Computed mean nearest-neighbour distance and layer spacing of sheets that contain zinc

The table below lists the mean nearest-neighbour distance and layer spacing of 10 sheets that contain zinc, calculated with PET-MAD-S 1.6+D3(BJ) in UPET 0.3.1.

| crystal | form | mean nearest-neighbour distance (Å) | layer spacing (Å) |
|---|---|---|---|
| Zn2PBr | 2 layers | 2.35 | 6.8280 |
| ZnPbSe2 | 4 layers | 2.58 | 8.0831 |
| Zn2PI | turned 180°, I over P | 2.40 | 7.4671 |
| ZnAl2P2I2 | 2 layers | 2.39 | 6.0693 |
| ZnIn2S4 | 2 layers | 2.42 | 12.3243 |
| MgZnBr4 | 2 layers | 2.63 | 6.2661 |
| ZnPS3 | 2 layers | 2.13 | 6.4526 |
| ZnPbTeSe | 2 layers | 2.68 | 8.1431 |
| ZnGeBr6 | 2 layers | 2.51 | 6.1422 |
| MgZnI4 | 2 layers | 2.86 | 6.7819 |

In this table, the layer spacing and the mean nearest-neighbour distance are not related in any clear way. With layer spacings of 6.8280 Å and 6.7819 Å, Zn2PBr and MgZnI4 hardly differ in this respect. In mean nearest-neighbour distance, though, they are clearly apart: 2.35 Å for Zn2PBr and 2.86 Å for MgZnI4. ZnIn2S4 has the largest layer spacing in the table, 12.3243 Å, and ZnAl2P2I2 the smallest, 6.0693 Å.